# Computed volume per atom, density and formation energy, crystals that contain chromium

SevenNet was used with SevenNet-l3i5 to calculate the volume per atom, density and formation energy of the 11 crystals that contain chromium tabulated below. Mean atomic mass depends only on the formula, so it is listed as given rather than computed.

| crystal | volume per atom (Å³) | density (g/cm³) | mean atomic mass (u) | formation energy (eV/atom) |
|---|---|---|---|---|
| CrPd3Rh5 (Imm2) | 14.490 | 11.279 | 98.4 | -0.007 |
| Cr3NiSb4 (P-3m1) | 19.981 | 7.290 | 87.7 | -0.014 |
| CrFeNi2 (Pmmm) | 11.059 | 8.455 | 56.3 | -0.084 |
| Cr3Pt (Pm-3n) | 12.790 | 11.395 | 87.8 | -0.101 |
| Zr2Cr2ReW (C2/m) | 16.829 | 10.796 | 109.4 | -0.188 |
| Cr3NiAs4 (P-3m1) | 15.821 | 6.748 | 64.3 | -0.234 |
| Ta2CrC3 (C2/m) | 10.471 | 11.892 | 75.0 | -0.327 |
| CrWSi4 (C2/m) | 13.010 | 7.407 | 58.0 | -0.337 |
| NbCrC (P4/nmm) | 11.921 | 7.286 | 52.3 | -0.343 |
| CrFeCo6Si8 (R3) | 11.068 | 6.434 | 42.9 | -0.570 |
| CrN (P6_3mc) | 7.971 | 6.875 | 33.0 | -0.580 |

Sorting the table by volume per atom shows that the mean atomic mass is mostly higher where the volume per atom is larger, though not in every case. One counter-example is Cr3NiAs4, whose volume per atom of 15.821 Å³ is larger than the 12.790 Å³ of Cr3Pt. Even so, its mean atomic mass is lower, at 64.3 u compared with 87.8 u. Across the set, volume per atom ranges from 7.971 Å³ for CrN to 19.981 Å³ for Cr3NiSb4. Splitting the table, the 3 crystals that contain nickel average 15.620 Å³ in volume per atom, and the remainder 12.319 Å³.